**Calculated band gap and lattice parameter a of crystals of space group Ibam**

Calculations with PBE in GPAW gave the band gap and lattice parameter a of 12 crystals of space group Ibam. The table shows the results.

```
crystal,band gap (eV),a (Å)
KAuS5,1.709,8.94
K2ZnTe2,2.073,7.34
LiGaSe2,2.045,6.14
Sr2ZnP2,0.807,6.51
Sr2HgP2,0.516,7.12
Cs2CoS2,0.000,7.38
Sr2ZnBi2,0.000,7.08
Ba2I2O,3.090,7.79
Sr2CdP2,1.035,7.12
Rb2MnS2,1.098,7.14
KAuTe5,0.444,9.73
Ba2SI2,2.738,8.69
```

We find no clear link between the band gap and the lattice parameter a here. The 3 crystals that contain potassium have a mean lattice parameter a of 8.67 Å. The others have a mean of 7.22 Å. KAuTe5 has the largest lattice parameter a in the table, 9.73 Å. LiGaSe2 has the smallest, 6.14 Å.